Exercise: minimum direct gaps for a set of crystals of space group P4/mmm that contain oxygen

The values in the table were not taken from experiment but calculated with r2SCANh in the unnamed plane-wave code: they gave the minimum direct gaps of 9 crystals of space group P4/mmm that contain oxygen. All crystal structures had been relaxed beforehand with PBEsol. The mean atomic mass in the table was not a result of the calculations but followed directly from the formula.

```json
[
  {"crystal": "Ba2TiSnO6", "mean atomic mass (u)": 54, "minimum direct gap (eV)": 3.295},
  {"crystal": "Sr2TiSnO6", "mean atomic mass (u)": 44, "minimum direct gap (eV)": 3.615},
  {"crystal": "Ca2TiSnO6", "mean atomic mass (u)": 34, "minimum direct gap (eV)": 3.784},
  {"crystal": "Mg3ZnO4", "mean atomic mass (u)": 25, "minimum direct gap (eV)": 5.244},
  {"crystal": "SrZrSeO2", "mean atomic mass (u)": 58, "minimum direct gap (eV)": 3.382},
  {"crystal": "BaCaTi2O6", "mean atomic mass (u)": 37, "minimum direct gap (eV)": 3.152},
  {"crystal": "TiSnPb2O6", "mean atomic mass (u)": 68, "minimum direct gap (eV)": 2.884},
  {"crystal": "SrZrTeO2", "mean atomic mass (u)": 68, "minimum direct gap (eV)": 2.872},
  {"crystal": "SrZrSO2", "mean atomic mass (u)": 49, "minimum direct gap (eV)": 3.582}
]
```

When the crystals were compared by minimum direct gap and by mean atomic mass, a larger minimum direct gap was mostly matched by a lower mean atomic mass. Comparing SrZrSeO2 with BaCaTi2O6 gave a counterexample. The minimum direct gap of SrZrSeO2, 3.382 eV, was larger than that of BaCaTi2O6, 3.152 eV, whereas its mean atomic mass, 58 u, was higher than the 37 u found for BaCaTi2O6. Reading down the column, we found the largest minimum direct gap for Mg3ZnO4 (5.244 eV) and the smallest minimum direct gap for SrZrTeO2 (2.872 eV). The series Ca2TiSnO6 3.784 eV, Sr2TiSnO6 3.615 eV, Ba2TiSnO6 3.295 eV replaced a single element by the next one down its group, and each replacement lowered the minimum direct gap.